Here we have 6 crystals of space group I4/mcm that contain bromine, and the table gives their band gap, formation energy, lattice parameter c and mean nearest-neighbour distance as we calculate them with PBEsol in GPAW.

```
crystal	band gap (eV)	formation energy (eV/atom)	c (Å)	mean nearest-neighbour distance (Å)
Cs3ZnBr5	3.71	-1.6757	14.9991	2.9307
Cs3MgBr5	3.84	-1.8509	15.4755	2.9870
Cs3MnBr5	2.59	-1.5955	15.2342	2.9686
TlPbBr3	1.72	-0.9305	11.6790	3.0405
Cs3CoBr5	0.78	-1.4534	14.8785	2.9096
Cs3CdBr5	3.11	-1.6395	15.7323	3.0431
```

If we scan the lattice parameter c column, Cs3CdBr5 comes out on top and TlPbBr3 ends up at the bottom. Lattice parameter c and formation energy tend to pull in opposite directions here: a larger lattice parameter c usually comes with a lower formation energy. One exception shows up with Cs3MnBr5 and Cs3ZnBr5: Cs3MnBr5 has the larger lattice parameter c (15.2342 Å against 14.9991 Å), and still its formation energy is higher, −1.5955 eV/atom against −1.6757 eV/atom. Compared with measurement, PBEsol usually gives smaller band gaps.